# Computed density, formation energy and volume per atom of crystals that contain tellurium

Using VASP with PBE+D3(BJ), we calculated the density, formation energy and volume per atom of 14 crystals that contain tellurium, and the results are collected in the table. Mean atomic mass is not a calculated result but follows from the chemical formula.

| crystal | density (g/cm³) | mean atomic mass (u) | formation energy (eV/atom) | volume per atom (Å³) |
|---|---|---|---|---|
| ReWTe3Se (P3m1) | 10.14 | 138.64 | -0.02 | 22.7 |
| Bi2Sb2Te5Se (Pm) | 7.21 | 137.85 | -0.20 | 31.8 |
| Hf3Te2Se4 (P-3m1) | 7.98 | 122.95 | -1.16 | 25.6 |
| Cd2Sb2Te5 (P-3m1) | 6.90 | 122.93 | -0.20 | 29.6 |
| Bi4Sb4Te6Se3S3 (Pm) | 6.92 | 121.08 | -0.29 | 29.0 |
| Hf3Te2SeS3 (C2/m) | 7.33 | 107.31 | -1.31 | 24.3 |
| SbAsTe2Se (P2_1/m) | 6.37 | 106.17 | -0.12 | 27.7 |
| AlInTe3 (Cm) | 6.00 | 104.92 | -0.27 | 29.0 |
| Sn4Te3Se5 (Cm) | 6.03 | 104.37 | -0.15 | 28.7 |
| YCuTe2 (P-4m2) | 6.66 | 101.91 | -0.66 | 25.4 |
| PtMoTe2S2 (P3m1) | 8.27 | 101.73 | -0.26 | 20.4 |
| GaIn5Te2Se4 (P3m1) | 5.56 | 101.24 | -0.39 | 30.3 |
| P2Te3 (P2_1/c) | 5.25 | 88.95 | 0.19 | 28.1 |
| Ti4Te3Se3S2 (P3m1) | 5.44 | 72.94 | -0.91 | 22.3 |

Crystals with a higher mean atomic mass mostly have a higher density as well, though not without exceptions. For Cd2Sb2Te5 (mean atomic mass 122.93 u, density 6.90 g/cm³) and PtMoTe2S2 (mean atomic mass 101.73 u, density 8.27 g/cm³), the tendency fails: the higher mean atomic mass belongs to Cd2Sb2Te5, yet its density is lower. For Cd2Sb2Te5, the heavier atoms do not make it the denser crystal. Each atom occupies 29.6 Å³, compared with 20.4 Å³ for PtMoTe2S2, and density is mean atomic mass divided by volume per atom. That settles which of the two is less dense. Among all entries, ReWTe3Se shows the highest density (10.14 g/cm³) and P2Te3 the lowest (5.25 g/cm³).